# Mean nearest-neighbour distance and bulk modulus of crystals that contain indium

Listed below are 16 crystals that contain indium together with their mean nearest-neighbour distance and bulk modulus, each obtained from a PET-OMAD-S calculation in UPET.

```json
[
  {"crystal": "AlIn2As3", "structure": "P-3m1", "mean nearest-neighbour distance (Å)": 2.7211, "bulk modulus (GPa)": 68.98},
  {"crystal": "GaIn2P3", "structure": "I-4m2", "mean nearest-neighbour distance (Å)": 2.4604, "bulk modulus (GPa)": 69.01},
  {"crystal": "In6As5P", "structure": "P3m1", "mean nearest-neighbour distance (Å)": 2.6128, "bulk modulus (GPa)": 55.11},
  {"crystal": "Cs2InTlCl6", "structure": "P4/mmm", "mean nearest-neighbour distance (Å)": 2.8614, "bulk modulus (GPa)": 23.30},
  {"crystal": "InB2SbP2", "structure": "P3m1", "mean nearest-neighbour distance (Å)": 2.1463, "bulk modulus (GPa)": 90.98},
  {"crystal": "In6SbP5", "structure": "Cm", "mean nearest-neighbour distance (Å)": 2.5651, "bulk modulus (GPa)": 59.30},
  {"crystal": "AlIn2SbP2", "structure": "P3m1", "mean nearest-neighbour distance (Å)": 2.5047, "bulk modulus (GPa)": 58.96},
  {"crystal": "AlGaIn2Sb2As2", "structure": "Pm", "mean nearest-neighbour distance (Å)": 2.5499, "bulk modulus (GPa)": 51.33},
  {"crystal": "Ga2InBiSb2", "structure": "P3m1", "mean nearest-neighbour distance (Å)": 2.6866, "bulk modulus (GPa)": 42.68},
  {"crystal": "InAlN2", "structure": "P4/nmm", "mean nearest-neighbour distance (Å)": 2.0442, "bulk modulus (GPa)": 193.21},
  {"crystal": "In2Ag2Te3S", "structure": "C2", "mean nearest-neighbour distance (Å)": 2.5972, "bulk modulus (GPa)": 43.77},
  {"crystal": "In3As2P", "structure": "P3m1", "mean nearest-neighbour distance (Å)": 2.5898, "bulk modulus (GPa)": 55.90},
  {"crystal": "Zr4AlInN2", "structure": "P-6m2", "mean nearest-neighbour distance (Å)": 2.4448, "bulk modulus (GPa)": 130.96},
  {"crystal": "In3Ag3Te5Se", "structure": "Cm", "mean nearest-neighbour distance (Å)": 2.8603, "bulk modulus (GPa)": 57.04},
  {"crystal": "Li2InAu", "structure": "F-43m", "mean nearest-neighbour distance (Å)": 2.7863, "bulk modulus (GPa)": 60.80},
  {"crystal": "Ga3InN4", "structure": "Cm", "mean nearest-neighbour distance (Å)": 1.9689, "bulk modulus (GPa)": 165.34}
]
```

The mean nearest-neighbour distance ranges from 1.9689 Å for Ga3InN4 up to 2.8614 Å for Cs2InTlCl6. The mean nearest-neighbour distance and the bulk modulus broadly move in opposite directions: entries whose mean nearest-neighbour distance is larger mostly have a bulk modulus that is lower. AlIn2As3 and AlGaIn2Sb2As2 illustrate an exception: the mean nearest-neighbour distance of AlIn2As3 (2.7211 Å) is larger than that of AlGaIn2Sb2As2 (2.5499 Å), but the bulk modulus of AlIn2As3 (68.98 GPa) is higher than that of AlGaIn2Sb2As2 (51.33 GPa).